## How crystals of space group P3_121 compare in band gaps

For 13 crystals of space group P3_121, we calculated the band gaps. The calculations used G0W0@PBE and were carried out in VASP. The atomic positions and cells come from an earlier relaxation with PBEsol. No calculation was needed for the mean atomic mass. The chemical formula fixes it.

| crystal | mean atomic mass (u) | band gap (eV) |
|---|---|---|
| HgTe | 164.09 | 0.643 |
| GeSe2 | 76.86 | 1.674 |
| SiSe2 | 62.01 | 2.369 |
| CdF2 | 50.14 | 4.343 |
| TiO2 | 26.62 | 5.654 |
| GeO2 | 34.88 | 5.966 |
| HfO2 | 70.16 | 6.241 |
| ZnF2 | 34.46 | 7.530 |
| SiO2 | 20.03 | 8.835 |
| CO2 | 14.67 | 9.086 |
| BeCl2 | 26.64 | 9.309 |
| MgF2 | 20.77 | 11.234 |
| BeF2 | 15.67 | 12.932 |

Crystals with a higher mean atomic mass tend to have a smaller band gap. HfO2 and CdF2 go against this tendency. HfO2 has the higher mean atomic mass, 70.16 u against 50.14 u. Yet its band gap is larger, 6.241 eV against 4.343 eV. Split the table in two. The 4 crystals that contain fluorine average 9.010 eV in band gap, and the remaining ones average 5.531 eV.